The maximum zone-centre phonon frequency without LO shift and density of crystals that contain niobium

The table below lists the maximum zone-centre phonon frequency without LO shift and density of 10 crystals that contain niobium, all calculated with SevenNet-l3i5 in SevenNet 0.13.0.

| crystal | structure | max. phonon at Γ, no LO shift (cm⁻¹) | density (g/cm³) |
|---|---|---|---|
| TaNb2SbO10 | P4mm | 974.26 | 4.0 |
| KCaZrNbO6 | F-43m | 864.55 | 4.3 |
| NbAlO4 | P2/c | 798.08 | 4.9 |
| Ca2NbBiO6 | I4/m | 747.17 | 5.5 |
| Ba3Nb2PbO9 | P-3m1 | 778.24 | 6.3 |
| Ti2NbN3 | Immm | 542.06 | 6.3 |
| Hf2TiNbO8 | Cm | 742.36 | 6.4 |
| TaNb3Se8 | P2/m | 257.48 | 6.7 |
| YNbPb2O6 | Fm-3m | 793.52 | 7.6 |
| ZrNb2Pb3O9 | Pmm2 | 572.82 | 8.0 |

The density and the maximum zone-centre phonon frequency without LO shift tend to move in opposite directions: a higher density mostly goes with a lower maximum zone-centre phonon frequency without LO shift. The trend does not hold for YNbPb2O6 and Ti2NbN3. Although the density of YNbPb2O6 is higher (7.6 g/cm³ against 6.3 g/cm³), its maximum zone-centre phonon frequency without LO shift of 793.52 cm⁻¹ is higher than the 542.06 cm⁻¹ of Ti2NbN3.

A further exception is ZrNb2Pb3O9, which has a higher density than TaNb3Se8 (8.0 g/cm³ compared with 6.7 g/cm³) but a higher maximum zone-centre phonon frequency without LO shift (572.82 cm⁻¹ compared with 257.48 cm⁻¹). The maximum zone-centre phonon frequency without LO shift ranges from 257.48 cm⁻¹ for TaNb3Se8 up to 974.26 cm⁻¹ for TaNb2SbO10.